Calculated defect formation energy and density of states near the Fermi level of point defects in crystals that contain boron

The table below lists the defect formation energy and density of states near the Fermi level of 10 point defects in crystals that contain boron, all calculated with PBEsol in Quantum ESPRESSO 7.5.

<table>
<tr><th>crystal</th><th>crystal structure</th><th>defect</th><th>defect formation energy (eV)</th><th>DOS within 0.4 eV of the Fermi level (states/eV per atom)</th></tr>
<tr><td>AlBSbN</td><td>R3m</td><td>B vacancy, cell of 27 atoms</td><td>−0.999</td><td>0.1</td></tr>
<tr><td>AlB2PN2</td><td>Imm2</td><td>B vacancy (next to 4 N), cell of 29 atoms</td><td>−0.569</td><td>0.1</td></tr>
<tr><td>MoB2</td><td>R-3m</td><td>B vacancy (site 2 of 2), cell of 23 atoms</td><td>0.860</td><td>0.3</td></tr>
<tr><td>CoNiB</td><td>Fmmm</td><td>B vacancy, −2.4% biaxial strain in the (100) plane, cell of 23 atoms</td><td>1.535</td><td>0.9</td></tr>
<tr><td>Ti2TaNbB8</td><td>Pmmm</td><td>H interstitial, cell of 25 atoms</td><td>1.663</td><td>0.3</td></tr>
<tr><td>LaNi2B2C</td><td>I4/mmm</td><td>Ni-on-B antisite, cell of 30 atoms</td><td>1.950</td><td>0.4</td></tr>
<tr><td>VReB4</td><td>P-6m2</td><td>B vacancy (site 1 of 2), cell of 23 atoms</td><td>3.398</td><td>0.4</td></tr>
<tr><td>Re3WB8</td><td>Imm2</td><td>Re vacancy (site 2 of 2), cell of 23 atoms</td><td>5.844</td><td>0.3</td></tr>
<tr><td>HfB2</td><td>P6/mmm</td><td>Hf vacancy, +1.6% biaxial strain in the (0001) plane, cell of 23 atoms</td><td>5.939</td><td>0.2</td></tr>
<tr><td>HfTiB4</td><td>P6/mmm</td><td>Ti vacancy, cell of 23 atoms</td><td>6.018</td><td>0.2</td></tr>
</table>

Of the crystals listed, the Ti vacancy in HfTiB4 has the highest defect formation energy (6.018 eV) and the B vacancy in AlBSbN the lowest (−0.999 eV). In this table there is no clear relation between the density of states near the Fermi level and the defect formation energy. Defect energies are for neutral defects, with atoms exchanged with the pure elements.